This table covers 6 crystals of space group Pmc2_1. The columns give bulk modulus, band gap and shear modulus, calculated with PBE using GPAW 26.7.0. The mean atomic mass column is derived from the formula alone.

```
crystal  mean atomic mass (u)  bulk modulus (GPa)  band gap (eV)  shear modulus (GPa)
Cu2IBr                  83.47                  40            0.8                 12.9
MgZnSe2                 61.91                  50            1.8                 19.8
Al2PN                   24.74                 125            0.6                 65.2
ZnCdTe2                108.25                  39            0.8                 17.1
CdZnS2                  60.48                  61            1.4                 23.5
SiGe                    50.36                  75            0.5                 54.9
```

- Of all entries, Al2PN has the highest bulk modulus (125 GPa). ZnCdTe2 has the lowest (39 GPa).
- The bulk modulus and the mean atomic mass put the crystals in opposite orders. There is no exception.
- The mean bulk modulus is 50 GPa among the 3 crystals that contain zinc. It is 80 GPa among the others.